Crystals that contain zinc compared by Young's modulus, Poisson's ratio, Debye temperature and volume per atom

For this exercise we calculated the Young's modulus, Poisson's ratio, Debye temperature and volume per atom of 11 crystals that contain zinc with PET-MAD-S 1.6, using UPET, and collected the results in the table.

```
crystal             Young's modulus (GPa)  Poisson's ratio  elastic Debye temperature (K)  volume per atom (Å³)
ZnO (wurtzite)                     112.88           0.3732                         395.19                 11.80
LaZn3Si2 (P6/mmm)                   74.94           0.3540                         275.21                 18.12
ZnHgSeS (R3m)                       54.40           0.3417                         204.88                 24.35
ZnCd3Te2SeS (Cm)                    45.17           0.3387                         190.79                 29.28
ZnCdSe2 (Pmc2_1)                    55.81           0.3274                         222.57                 25.64
Zn3CdTeSe2S (Pmm2)                  64.94           0.3050                         248.49                 24.72
K6ZnTe4 (P6_3mc)                    20.27           0.2921                         154.77                 38.80
Zn4TeSe2S (P3m1)                    74.36           0.2911                         274.88                 23.35
Zn2TeS (P3m1)                       72.47           0.2902                         272.55                 23.96
Zn3Te2Se (Imm2)                     65.96           0.2815                         239.85                 26.48
VZn2Al (P4/mmm)                    188.55           0.2371                         478.78                 13.69
```

Of the crystals in the table, ZnO has the highest Poisson's ratio, 0.3732, and VZn2Al has the lowest, 0.2371. We looked for a link between the volume per atom and the Poisson's ratio in this table and found none that is clear. Calculations of this kind do not tell us whether all of these crystals can be made, and some of them exist only on paper.